# Point defects in crystals that contain silicon and their substitution energy, distance to the site's neighbours and density of states near the Fermi level

The table below lists the substitution energy, distance to the site's neighbours and density of states near the Fermi level of 8 point defects in crystals that contain silicon, as calculated with HSE06 in the unnamed plane-wave code.

```
crystal    crystal structure                      defect  substitution energy (eV)  mean distance to neighbours (Å)  DOS within 0.4 eV of the Fermi level (states/eV per atom)
Sc5Si3              P6_3/mcm  Ti-doped, cell of 48 atoms                      0.36                            2.770                                                      0.444
Ni3Si             Cu3Au type  Bi-doped, cell of 32 atoms                      2.62                            2.584                                                      0.307
Ta5Si3                I4/mcm  Al-doped, cell of 32 atoms                      0.60                            2.791                                                      0.265
NiSi2               fluorite  Ga-doped, cell of 24 atoms                      3.73                            2.491                                                      0.260
CoSi2               fluorite  Re-doped, cell of 24 atoms                      0.81                            2.287                                                      0.230
WMoSi2Ge2               Amm2  Zr-doped, cell of 36 atoms                      0.06                            2.710                                                      0.183
WSi2                  I4/mmm  Zn-doped, cell of 48 atoms                      1.17                            2.631                                                      0.154
TaSi4C5                 P3m1  Sb-doped, cell of 40 atoms                      3.32                            2.126                                                      0.136
```

As the distance to the site's neighbours increases, the substitution energy mostly decreases. Bi-doped Ni3Si and Re-doped CoSi2 form an exception: with distance to the site's neighbours values of 2.584 Å and 2.287 Å, the substitution energy of Bi-doped Ni3Si (2.62 eV) is higher than that of Re-doped CoSi2 (0.81 eV). The tendency is also not followed by Al-doped Ta5Si3 and Zr-doped WMoSi2Ge2. In this pair it is Al-doped Ta5Si3 that has the larger distance to the site's neighbours, at 2.791 Å compared with 2.710 Å for Zr-doped WMoSi2Ge2. Its substitution energy, however, is higher, amounting to 0.60 eV as against 0.06 eV. The distance to the site's neighbours is largest for Al-doped Ta5Si3, at 2.791 Å, and smallest for Sb-doped TaSi4C5, at 2.126 Å. Here the defects are neutral, and the energies are for atoms exchanged with the pure elements.